Calculated densities of states near the Fermi level of crystals that contain sulfur

Using GPAW 26.7.0 with r2SCAN, densities of states near the Fermi level were computed for 11 crystals that contain sulfur, and these values make up the table below. All geometries come from an earlier relaxation with PBE+D3(BJ). Only the mean atomic mass was obtained without calculation, simply from the formula.

```
crystal           mean atomic mass (u)  DOS within 0.2 eV of the Fermi level (states/eV per atom)
VReS4 (P-6m2)                       61                                                       0.87
NbReSe2S2 (P3m1)                    84                                                       0.71
PtTeS (P-6m2)                      118                                                       0.53
TaWTeS3 (P3m1)                      98                                                       0.46
NbMoS4 (P-6m2)                      53                                                       0.42
TaWSe2S2 (P-6m2)                    98                                                       0.41
NbMoSe2S2 (Pm)                      68                                                       0.40
TaWS4 (Cm)                          82                                                       0.37
ZrHfNbS6 (P3m1)                     62                                                       0.28
ZrSnSe2S2 (Pm)                      72                                                       0.09
PtSnSe2S2 (C2/m)                    89                                                       0.04
```

Plotted against each other, mean atomic mass and density of states near the Fermi level would show no clear trend in this table. For VReS4 the mean atomic mass is 61 u, for ZrHfNbS6 it is 62 u, nearly equal. Their density of states near the Fermi level, however, is 0.87 states/eV per atom and 0.28 states/eV per atom respectively. The density of states near the Fermi level ranges from 0.04 states/eV per atom for PtSnSe2S2 up to 0.87 states/eV per atom for VReS4.